Included here are 8 crystals of space group I4/mmm that contain bromine, each with its formation energy, volume per atom, shear modulus and effective electron mass. The calculations were carried out in VASP at the PBE level.

```
crystal	formation energy (eV/atom)	volume per atom (Å³)	shear modulus (GPa)	electron mass (mₑ)
Cd3Br4F2	-1.2415	31.6	9	0.3
Na4MgTe2Br2	-1.1014	28.1	14	0.3
Cs2Ca2Br5Cl	-2.1146	37.4	11	0.4
CsRb3I2Br2	-1.7146	50.6	5	0.4
Na4BrCl3	-1.7800	24.1	14	0.4
CsK3I2Br2	-1.6862	46.7	5	0.4
Cs2Ca2BrCl5	-2.2732	33.6	13	0.4
CsRb3H2Br2	-0.9539	39.7	6	0.6
```

The 3 crystals that contain chlorine have a mean shear modulus of 13 GPa. For the remaining entries the mean is 8 GPa. There is a broad tendency for a larger volume per atom to go with a lower shear modulus. One counter-example is Cs2Ca2Br5Cl, whose volume per atom of 37.4 Å³ is larger than the 31.6 Å³ of Cd3Br4F2. Even so, its shear modulus is higher, at 11 GPa compared with 9 GPa.